# Calculated maximum atomic spin moments for crystals that contain oxygen

For 13 crystals that contain oxygen, maximum atomic spin moments were calculated with PBEsol+U in VASP 6.6.1. The table sums up what came out. Structural relaxation was done separately and earlier, with r2SCAN. Unlike the other columns, mean atomic mass follows from the chemical formula alone.

```
crystal,structure,max. spin moment of an atom (μB),mean atomic mass (u)
La2MoO2,I4/mmm,3.84,81.2
AlRuBi2O6,R-3m,0.79,64.2
La2TiNiO6,Fm-3m,1.78,48.0
La2TiFeO6,Fm-3m,4.12,47.8
La2TiVO6,Fm-3m,2.27,47.3
Sr2MnMoO6,Fm-3m,4.49,42.2
Sr2Mn2O5,Pbam,3.81,40.6
TiCo2SnO6,R3,2.74,38.0
Na2CoSnO4,C2/m,2.76,36.0
AlNi2Cu3O6,C2/m,1.51,35.9
MnGeO3,R-3,4.61,35.1
FeOF,Pmn2_1,4.22,30.3
Li2CuO2,Immm,0.60,21.9
```

The maximum atomic spin moment is largest for MnGeO3, at 4.61 μB, and smallest for Li2CuO2, at 0.60 μB. There is no obvious pattern connecting mean atomic mass with maximum atomic spin moment in the table. Close mean atomic mass values do not guarantee close maximum atomic spin moment values. La2TiFeO6 and La2TiVO6 sit at 47.8 u and 47.3 u for mean atomic mass, but at 4.12 μB and 2.27 μB for maximum atomic spin moment. If we split the table, the 3 crystals that contain manganese come to 4.30 μB on average for maximum atomic spin moment, and the remaining ones to 2.46 μB.